**Computed change in volume per atom and distance to the site's neighbours of hafnium-doped crystals that contain oxygen**

For 10 hafnium-doped crystals that contain oxygen, change in volume per atom and distance to the site's neighbours were calculated with SevenNet-0 in SevenNet 0.13.0. The table sums up what came out.

```
crystal	crystal structure	defect	change in volume (%)	mean distance to neighbours (Å)
La2Zr2O7	Fd-3m	Hf-doped, cell of 44 atoms	-0.57	2.529
Y2TaNbO8	C2	Hf-doped, cell of 24 atoms	-2.93	2.247
YTaO4	P2_1	Hf-doped, cell of 24 atoms	-1.88	2.179
LiPb2BiO6	R3	Hf-doped, cell of 30 atoms	-0.89	2.102
ScTaO4	P2/c	Hf-doped, cell of 24 atoms	1.96	2.100
Ca3InO	Pm-3m	Hf-doped, cell of 35 atoms	-1.44	2.100
TaBiO4	P-1	Hf-doped, cell of 24 atoms	-0.44	2.098
Sr3Ti2O7	I4/mmm	Hf-doped, cell of 24 atoms	3.38	2.069
ZrO2	P4_2/nmc	Hf-doped, cell of 24 atoms	-0.55	2.059
TiSiO4	C2	Hf-doped, cell of 36 atoms	1.16	1.943
```

Sorting by change in volume per atom mostly sorts by distance to the site's neighbours in reverse: crystals with a larger change in volume per atom generally show a smaller distance to the site's neighbours. Compare Hf-doped ScTaO4 with Hf-doped ZrO2: Hf-doped ScTaO4 has the larger change in volume per atom, 1.96 % against -0.55 %, and still its distance to the site's neighbours is larger, 2.100 Å against 2.059 Å.